The table below contains 9 films with (11-20) faces, together with their surface energy, work function and mean nearest-neighbour distance as calculated in the unnamed plane-wave code with r2SCAN.

\begin{tabular}{lrrrrr}
\hline
crystal & crystal structure & film & surface energy (J/m²) & work function (eV) & mean nearest-neighbour distance (Å) \\
\hline
RuO3(11-20) & P6\_322 & 4.7 Å & 0.71 & 6.68 & 1.75 \\
Ag(11-20) & P6\_3/mmc & 4.3 Å & 1.10 & 4.26 & 2.81 \\
CoNiAs2(11-20) & P-3m1 & 7.2 Å & 1.16 & 5.15 & 2.30 \\
VGe2(11-20) & P6\_222 & 8.7 Å & 1.30 & 4.35 & 2.53 \\
Nb2SbC(11-20) & P6\_3/mmc & 5.0 Å & 1.84 & 4.07 & 2.30 \\
MoSi2(11-20) & P6\_222 & 8.4 Å & 2.23 & 4.35 & 2.52 \\
Ti2CS(11-20) & P6\_3/mmc & 4.7 Å & 2.32 & 3.92 & 2.16 \\
TiCrC2(11-20) & R-3m & 5.9 Å & 2.94 & 3.97 & 1.93 \\
HfNb2VC4(11-20) & R3m & 7.9 Å & 3.24 & 3.65 & 2.09 \\
\hline
\end{tabular}

The largest work function in the table belongs to RuO3(11-20), at 6.68 eV, and the smallest to HfNb2VC4(11-20), at 3.65 eV. In most cases, the crystals with a larger work function are those with a lower surface energy. One exception concerns VGe2(11-20) and Ag(11-20). The work function is larger for VGe2(11-20) (4.35 eV) than for Ag(11-20) (4.26 eV), while the surface energy of VGe2(11-20), at 1.30 J/m², is higher than that of Ag(11-20), at 1.10 J/m². Separating the 4 crystals that contain carbon from the rest gives a mean work function of 3.90 eV for the former and 4.96 eV for the latter.